### Table of volume per atom and density for crystals with the cubic perovskite structure

UPET was used with PET-OMat-S to calculate the volume per atom and density of 18 crystals with the cubic perovskite structure. The table gives the results. Unlike the other columns, the mean atomic mass is fixed by the formula. It was not calculated.

| crystal | volume per atom (Å³) | mean atomic mass (u) | density (g/cm³) |
|---|---|---|---|
| KVH3 | 12.08 | 18.6 | 2.559 |
| ScAlO3 | 9.69 | 24.0 | 4.111 |
| KNbH3 | 13.35 | 27.0 | 3.359 |
| MgZrO3 | 13.84 | 32.7 | 3.923 |
| YAlO3 | 10.24 | 32.8 | 5.317 |
| SrFeO3 | 11.89 | 38.3 | 5.347 |
| SrCoO3 | 11.52 | 38.9 | 5.608 |
| LaAlO3 | 11.06 | 42.8 | 6.421 |
| BaCrO3 | 12.63 | 47.5 | 6.239 |
| BaNbO3 | 14.32 | 55.6 | 6.455 |
| BaMoO3 | 14.15 | 56.3 | 6.601 |
| VPbO3 | 12.24 | 61.2 | 8.303 |
| MoPbO3 | 13.67 | 70.2 | 8.531 |
| TiPbS3 | 21.75 | 70.2 | 5.364 |
| LaLuO3 | 15.05 | 72.4 | 7.985 |
| BaIrO3 | 13.61 | 75.5 | 9.210 |
| BaBiO3 | 17.36 | 78.9 | 7.543 |
| CsSnI3 | 49.96 | 126.5 | 4.203 |

Crystals with a larger volume per atom mostly have a higher mean atomic mass as well. KNbH3 and LaAlO3 break the tendency. With 13.35 Å³, the volume per atom of KNbH3 is larger than the 11.06 Å³ of LaAlO3. Its mean atomic mass, 27.0 u, is lower than the 42.8 u of LaAlO3. Another counterexample is MgZrO3 compared with VPbO3. MgZrO3 has the larger volume per atom (13.84 Å³ vs. 12.24 Å³). Its mean atomic mass is lower (32.7 u vs. 61.2 u).